All mean nearest-neighbour distance, density and band gap values for the 13 crystals of space group Cmc2_1 below were calculated in VASP 6.6.1 at the PBEsol level.

\begin{tabular}{lrrr}
\hline
crystal & mean nearest-neighbour distance (Å) & density (g/cm³) & band gap (eV) \\
\hline
TiAl2O5 & 1.8517 & 3.69 & 3.270 \\
Mg3Ti2O7 & 1.9342 & 3.87 & 2.891 \\
BaSrSi2N4 & 1.9730 & 4.85 & 2.763 \\
CuSi2N3 & 1.7648 & 4.24 & 2.616 \\
Ca2YInSe5 & 2.7466 & 5.00 & 1.316 \\
MnTe & 2.6552 & 5.22 & 1.147 \\
Ba2InSbS5 & 2.6433 & 4.76 & 1.067 \\
RbYCdAs2 & 2.8851 & 5.43 & 0.784 \\
Ga3SbN2 & 2.0934 & 6.41 & 0.603 \\
Ba2InSbTe5 & 2.9844 & 6.04 & 0.554 \\
Ge2As2O & 2.0726 & 4.93 & 0.462 \\
Li2La2Si2Ge & 2.7054 & 4.85 & 0.000 \\
Ga2InAs3 & 2.4802 & 5.44 & 0.000 \\
\hline
\end{tabular}

There is a general tendency for the band gap to be smaller in crystals whose density is higher. The tendency does not hold for every pair. RbYCdAs2 has the higher density (5.43 g/cm³ against 4.85 g/cm³ for Li2La2Si2Ge), yet its band gap of 0.784 eV is larger than that of Li2La2Si2Ge, at 0.000 eV.